For 8 crystals of the CdI2 type, the density and lattice parameter c were calculated with PET-OMat-S+D3(BJ) using UPET 0.3.1. The values are given below. The mean atomic mass in the table is not a result of the calculations but follows directly from the formula.

| crystal | density (g/cm³) | c (Å) | mean atomic mass (u) |
|---|---|---|---|
| PbI2 | 6.1 | 6.97 | 154 |
| SiSe2 | 4.8 | 6.12 | 62 |
| SnSe2 | 6.0 | 6.02 | 92 |
| SiS2 | 2.8 | 5.81 | 31 |
| MgCl2 | 2.4 | 5.81 | 32 |
| HfS2 | 6.2 | 5.73 | 81 |
| BaCl2 | 3.1 | 5.63 | 69 |
| HfO2 | 8.5 | 4.56 | 70 |

The highest density in the table is found for HfO2 (8.5 g/cm³), and the lowest density for MgCl2 (2.4 g/cm³). Where a crystal has a higher density than another, its mean atomic mass is in most cases higher as well.

Exceptions exist, such as HfO2 compared with PbI2. The density of HfO2 (8.5 g/cm³) is higher than that of PbI2 (6.1 g/cm³), but its mean atomic mass (70 u) is lower than 154 u. PbI2 is the less dense of the two even though its atoms are heavier. This is explained by the room they take up: the volume per atom is 41.8 Å³ for PbI2 against 13.7 Å³ for HfO2. Since density is mean atomic mass divided by volume per atom, the larger volume more than offsets the heavier atoms. A pair with nearly identical density is PbI2 and HfS2, at 6.1 g/cm³ and 6.2 g/cm³. Their values of mean atomic mass, 154 u and 81 u, are quite different.